## Calculated band gap and surface energy of films with (100) faces that contain arsenic

I calculated the band gap and surface energy of 10 films with (100) faces that contain arsenic with PBEsol, running GPAW, and set out the values in the table below.

| crystal | crystal structure | film | band gap (eV) | surface energy (J/m²) |
|---|---|---|---|---|
| Al2In3As5(100) | Imm2 | 4.2 Å | 1.60 | 0.5 |
| AlGa2SbAs2(100) | Imm2 | 4.1 Å | 1.03 | 0.6 |
| Al6SbAs2P3(100) | C2 | 18.0 Å | 0.72 | 0.9 |
| GaIn2SbAs2(100) | Imm2 | 6.5 Å | 0.26 | 0.6 |
| CeNi2As2(100) | I4/mmm | 4.0 Å | 0.00 | 1.3 |
| Cu2As(100) | P4/nmm | 3.7 Å | 0.00 | 0.9 |
| TaAs2(100) | C2/m | 4.1 Å | 0.00 | 1.3 |
| ZrHfAs4(100) | Pmn2_1 | 7.3 Å | 0.00 | 1.4 |
| NiRhAs(100) | P4/nmm | 3.6 Å | 0.00 | 1.6 |
| Fe2As(100) | P4/nmm | 5.4 Å | 0.00 | 1.8 |

The surface energy ranges from 0.5 J/m² for Al2In3As5(100) to 1.8 J/m² for Fe2As(100). A larger band gap goes, in most cases, with a lower surface energy. I note an exception in Al6SbAs2P3(100) and GaIn2SbAs2(100). Although Al6SbAs2P3(100) has a larger band gap (0.72 eV) than GaIn2SbAs2(100) (0.26 eV), its surface energy of 0.9 J/m² is higher than the 0.6 J/m² found for GaIn2SbAs2(100). Averaged over the 3 crystals that contain aluminium, the surface energy is 0.7 J/m². For the remaining crystals the mean is 1.3 J/m².